## Calculated density of states near the Fermi level and mean nearest-neighbour distance for crystals that contain hafnium

The table below lists the density of states near the Fermi level and mean nearest-neighbour distance of 10 crystals that contain hafnium, all calculated with PBE in SIESTA.

\begin{tabular}{lrr}
\hline
crystal & DOS within 0.2 eV of the Fermi level (states/eV per atom) & mean nearest-neighbour distance (Å) \\
\hline
Hf3TaC4 (P4/mmm) & 0.2 & 2.2737 \\
Zr2Hf2C3N (R-3m) & 0.1 & 2.3002 \\
ZrHfSiC (P4/mmm) & 0.2 & 2.5253 \\
HfAlC2 (P-6m2) & 0.6 & 2.1592 \\
Hf4CdSnC2 (P-6m2) & 0.3 & 2.4899 \\
HfTiC2 (P4/nmm) & 0.2 & 2.1810 \\
HfAl (Cmcm) & 0.6 & 2.7614 \\
ZrHfSi4 (F222) & 0.3 & 2.6549 \\
HfTi2N3 (P-3m1) & 0.4 & 2.1691 \\
Hf2TiRuN4 (Pmmm) & 0.5 & 2.1926 \\
\hline
\end{tabular}

The 3 crystals that contain zirconium have a mean density of states near the Fermi level of 0.2 states/eV per atom. The others average 0.4 states/eV per atom. Knowing the density of states near the Fermi level of a crystal here tells you little about its mean nearest-neighbour distance.